## Calculated work function and density of states near the Fermi level for sheets that contain tellurium

For 6 sheets that contain tellurium, we calculated the work function and density of states near the Fermi level with optB88-vdW, running VASP 6.6.1. Here is what came out. All geometries come from an earlier relaxation with PBE+D3(BJ).

| crystal | form | work function (eV) | DOS within 0.2 eV of the Fermi level (states/eV per atom) |
|---|---|---|---|
| WMoTe4 | 2 layers | 4.7 | 0.226 |
| VPtTe2Se2 | 2 layers | 4.8 | 0.521 |
| WMoTe2S2 | single layer | 5.0 | 0.346 |
| HfTeSe | parallel, Te over Se | 5.1 | 0.209 |
| ZrTe2 | 4 layers | 5.1 | 0.328 |
| Ge2P2Te | 2 layers | 5.3 | 0.410 |

Ge2P2Te comes out on top for work function with 5.3 eV, while WMoTe4 sits at the bottom with 4.7 eV. We see no clear relation between the work function and the density of states near the Fermi level in this table.